The table below lists the defect formation energy, outward shift of the neighbours and maximum shift of a host atom of 12 molybdenum vacancies. All values were calculated with rVV10 using the unnamed plane-wave code.

| crystal | crystal structure | defect | defect formation energy (eV) | mean outward shift of neighbours (Å) | max. shift of a host atom (Å) |
|---|---|---|---|---|---|
| W2Mo2TeS7 | P3m1 | Mo vacancy (site 1 of 2), cell of 35 atoms | 5.475 | 0.019 | 0.3 |
| Mo2TeSeS2 | P3m1 | Mo vacancy (site 4 of 4), cell of 35 atoms | 4.812 | 0.062 | 0.2 |
| WMo3Te8 | Imm2 | Mo vacancy (site 1 of 2), cell of 23 atoms | 2.705 | -0.053 | 0.1 |
| WMoTe4 | P-6m2 | Mo vacancy, cell of 23 atoms | 2.712 | -0.053 | 0.1 |
| MoSeS | Pnma | Mo vacancy, cell of 23 atoms | 4.865 | 0.031 | 0.5 |
| WMoSe2S2 | Pm | Mo vacancy (site 2 of 2), cell of 23 atoms | 4.886 | 0.005 | 0.5 |
| MoO3 | P2_1/m | Mo vacancy, cell of 31 atoms | 2.428 | -0.559 | 1.5 |
| Mo2Te3Se | P3m1 | Mo vacancy (site 1 of 4), cell of 35 atoms | 2.936 | -0.079 | 0.1 |
| Mo4Te7Se | Cm | Mo vacancy (site 4 of 4), cell of 23 atoms | 2.788 | -0.034 | 0.4 |
| MoTe2 | R3m | Mo vacancy, cell of 35 atoms | 3.068 | -0.147 | 0.3 |
| MoSnSe2S2 | P3m1 | Mo vacancy (site 2 of 2), cell of 35 atoms | 4.059 | 0.162 | 0.4 |
| PtMo3Se8 | Pmm2 | Mo vacancy (site 2 of 3), cell of 23 atoms | 2.002 | -0.223 | 0.6 |

The largest outward shift of the neighbours in the table is found for the Mo vacancy in MoSnSe2S2 (0.162 Å), and the smallest outward shift of the neighbours for the Mo vacancy in MoO3 (-0.559 Å). A tendency is seen for the outward shift of the neighbours to increase with the defect formation energy: crystals with a higher defect formation energy mostly show a larger outward shift of the neighbours. Comparison of the Mo vacancy in W2Mo2TeS7 with the Mo vacancy in MoSnSe2S2 shows a departure from this pattern. The defect formation energy of the Mo vacancy in W2Mo2TeS7 is higher (5.475 eV compared with 4.059 eV), whereas its outward shift of the neighbours is smaller (0.019 Å compared with 0.162 Å). The Mo vacancy in MoTe2 and the Mo vacancy in WMo3Te8 constitute a further case in which the tendency is not obeyed. Despite the higher defect formation energy of the Mo vacancy in MoTe2 (3.068 eV, as against 2.705 eV), the outward shift of the neighbours calculated for the Mo vacancy in MoTe2, -0.147 Å, is smaller than the -0.053 Å of the Mo vacancy in WMo3Te8. Averaged over the 5 crystals that contain sulfur, the outward shift of the neighbours amounts to 0.056 Å. For the rest of the table the corresponding mean is -0.164 Å.